# Computed Poisson's ratio and isotopically pure lattice thermal conductivity at 300 K of selected crystals that contain arsenic

Listed below are the Poisson's ratio and isotopically pure lattice thermal conductivity at 300 K of 15 crystals that contain arsenic. All values were obtained from PBEsol calculations in the unnamed plane-wave code.

```
crystal      structure  Poisson's ratio  lattice thermal conductivity at 300 K, single isotopes (W/(m K))
In2CuAsSe2       I-4m2           0.3279                                                               7.6
CdSnAsP     I2_12_12_1           0.3048                                                              11.2
In6SbAs4P         P3m1           0.3028                                                               9.9
In6SbAs3P2        P3m1           0.3028                                                               9.2
AlGaBiAs          P3m1           0.2921                                                               4.7
AlIn4As5           R3m           0.2914                                                              15.5
AlIn2SbAs2          Cm           0.2864                                                              10.9
Al5As3P2           R3m           0.2715                                                              42.0
ZnSnAsP     I2_12_12_1           0.2698                                                              22.3
Zn2GeSnAs4         I-4           0.2673                                                              14.6
Ga5SbAs3P          R3m           0.2543                                                              19.3
ZnGeAs2          I-42d           0.2538                                                              18.0
Ga2SbAs           P3m1           0.2510                                                              15.7
Ga5SbAs4          Imm2           0.2430                                                              19.7
GaB2SbAs2         P3m1           0.2072                                                              48.1
```

For most pairs of crystals in the table, the one with the higher isotopically pure lattice thermal conductivity at 300 K has the lower Poisson's ratio. Compared with Ga2SbAs, Al5As3P2 has a higher isotopically pure lattice thermal conductivity at 300 K (42.0 W/(m K) against 15.7 W/(m K)) and nevertheless a higher Poisson's ratio (0.2715 against 0.2510). Grouping the table by whether the crystals contain indium gives a mean Poisson's ratio of 0.3023 for those 5 crystals and 0.2615 for the others.